### Point defects in crystals that contain cadmium and their calculated maximum shift of a host atom and outward shift of the neighbours

Calculations with bond-order in LAMMPS 22 Jul 2025 give the maximum shift of a host atom and outward shift of the neighbours for the 8 point defects in crystals that contain cadmium in the table below.

| crystal | crystal structure | defect | max. shift of a host atom (Å) | mean outward shift of neighbours (Å) |
|---|---|---|---|---|
| Zn4CdTe5 | R3m | Zn vacancy (site 3 of 4), cell of 29 atoms | 0.20 | -0.114 |
| ZnCdTe2 | P3m1 | Zn-on-Te antisite (next to 1 Cd and 3 Zn), cell of 36 atoms | 0.19 | 0.147 |
| Cd3Te2Se | Pm | Cd vacancy (site 6 of 6), cell of 23 atoms | 0.14 | 0.086 |
| Cd2TeSe | P3m1 | Se-on-Te antisite, cell of 36 atoms | 0.14 | -0.135 |
| Cd3TeSe2 | P3m1 | Cd vacancy (site 6 of 6), cell of 35 atoms | 0.14 | 0.120 |
| ZnCd3Te4 | P-43m | Cd-on-Zn antisite, cell of 32 atoms | 0.13 | 0.134 |
| Zn2CdTe3 | P3m1 | Zn-on-Cd antisite, cell of 24 atoms | 0.13 | -0.123 |
| CdTe | zinc blende | Cd vacancy, cell of 31 atoms | 0.06 | 0.061 |

The maximum shift of a host atom is largest for the Zn vacancy in Zn4CdTe5, at 0.20 Å, and smallest for the Cd vacancy in CdTe, at 0.06 Å. In this table, the maximum shift of a host atom and the outward shift of the neighbours show no clear relation to each other. Averaged over the 4 crystals that contain zinc, the maximum shift of a host atom is 0.16 Å, compared with 0.12 Å for the remaining crystals.